I computed the elastic constant C12 and density of 10 crystals that contain palladium at the CHGNet 0.3.0 level with the chgnet package, and the table below summarizes the values.

```
crystal        structure  C12 (GPa)  density (g/cm³)
Mg2Pd       antifluorite         36            4.027
Be5Pd              F-43m         83            4.637
CoCu3Pd4O8          R-3m        112            7.330
CaPd5             P6/mmm         80            8.496
Cd3Pd         Cu3Au type         79            9.555
Cu3Pd         Cu3Au type        132            9.638
LaPd3         Cu3Au type         95           10.043
CdPd             WC type         93           10.139
Au3Pd              P-6m2        120           16.607
Au3Pd         Cu3Au type        141           16.658
```

Crystals with a higher elastic constant C12 tend to have a higher density as well, although the trend is not without exceptions. The tendency does not hold for Be5Pd and Cd3Pd. The elastic constant C12 of Be5Pd is higher (83 GPa, against 79 GPa for Cd3Pd). Its density is lower (4.637 g/cm³, against 9.555 g/cm³). Another exception concerns CoCu3Pd4O8 and CdPd. Although the elastic constant C12 of CoCu3Pd4O8 is higher (112 GPa compared with 93 GPa), its density (7.330 g/cm³) is lower than that of CdPd (10.139 g/cm³). Of the crystals in the table, Au3Pd (Cu3Au type) has the highest density (16.658 g/cm³) and Mg2Pd the lowest (4.027 g/cm³).